For 19 crystals of space group P3m1, the mean nearest-neighbour distance, density and formation energy were calculated with r2SCAN, using VASP 6.6.1, and are summarised in the table.

```
crystal      mean nearest-neighbour distance (Å)  density (g/cm³)  formation energy (eV/atom)
NaCu4Se3S                                 2.4042            5.381                     -0.3974
HfNb3Si2C6                                1.9992            6.144                     -0.1441
InB5Sb4N2                                 1.9859            5.860                      0.4408
Zn2CdO3                                   1.9966            6.076                     -1.4473
In2PN                                     2.2756            5.591                     -0.0557
VMoN2                                     2.1002            7.787                     -0.9243
Al4PN3                                    1.9419            3.018                     -1.1838
Al2SbAs                                   2.5220            3.985                     -0.3913
B3SbAs2                                   2.0952            5.537                      0.1035
Nb3Al3C4                                  2.1084            5.390                      0.0008
YAlInN3                                   2.2411            6.369                     -0.9609
MgHgSe2                                   2.6080            5.697                     -0.8440
Si5Ge4Sn3C4                               2.1657            4.886                      0.4873
Al2GaB3Sb6                                2.4110            5.210                      0.2403
In2AsP                                    2.5821            5.147                     -0.3712
MgPbS2                                    2.5443            4.359                     -1.0087
Ru3SiGe4                                  2.4274            7.303                      0.0959
GePb4C                                    2.6228            9.190                      0.5333
CuBiNF                                    2.0344            7.501                     -0.2867
```

At the ends of the range of the formation energy stand GePb4C (0.5333 eV/atom) and Zn2CdO3 (-1.4473 eV/atom). The formation energy and the density do not appear to be related in any clear way here. A mean formation energy of 0.3722 eV/atom is obtained for the 3 crystals that contain germanium, compared with -0.4519 eV/atom for the rest.

Calculations of this kind do not show whether all of these crystals can be made, and some of them exist only on paper.